Table of computed mean nearest-neighbour distance, formation energy and density for crystals of space group R3m

We compute the mean nearest-neighbour distance, formation energy and density of 9 crystals of space group R3m with PBE, using VASP, and collect the results in the table below. The mean atomic mass does not come from the calculations but follows directly from the formula.

<table>
<tr><th>crystal</th><th>mean nearest-neighbour distance (Å)</th><th>formation energy (eV/atom)</th><th>mean atomic mass (u)</th><th>density (g/cm³)</th></tr>
<tr><td>Mg2Cd3O5</td><td>2.10</td><td>-1.61</td><td>47</td><td>5.14</td></tr>
<tr><td>BSbP2</td><td>2.15</td><td>0.22</td><td>49</td><td>4.16</td></tr>
<tr><td>AlIn6P7</td><td>2.53</td><td>-0.27</td><td>67</td><td>4.32</td></tr>
<tr><td>MgCd3SeS3</td><td>2.55</td><td>-0.82</td><td>67</td><td>4.25</td></tr>
<tr><td>AlIn3As4</td><td>2.60</td><td>-0.28</td><td>84</td><td>4.97</td></tr>
<tr><td>Cd2TeS</td><td>2.65</td><td>-0.50</td><td>96</td><td>5.16</td></tr>
<tr><td>CdHgAsI</td><td>2.72</td><td>-0.21</td><td>129</td><td>6.05</td></tr>
<tr><td>ScAuTe2</td><td>2.77</td><td>-0.64</td><td>124</td><td>6.02</td></tr>
<tr><td>MgSnBi2</td><td>2.90</td><td>0.01</td><td>140</td><td>6.07</td></tr>
</table>

- The table spans mean nearest-neighbour distance values between 2.10 Å, for Mg2Cd3O5, and 2.90 Å, for MgSnBi2.
- The mean atomic mass and the mean nearest-neighbour distance follow a common trend: where the mean atomic mass is higher, the mean nearest-neighbour distance is usually larger too.
- CdHgAsI and ScAuTe2 illustrate a departure: the mean atomic mass is 129 u for CdHgAsI and 124 u for ScAuTe2, but the mean nearest-neighbour distance of CdHgAsI (2.72 Å) is smaller than that of ScAuTe2 (2.77 Å).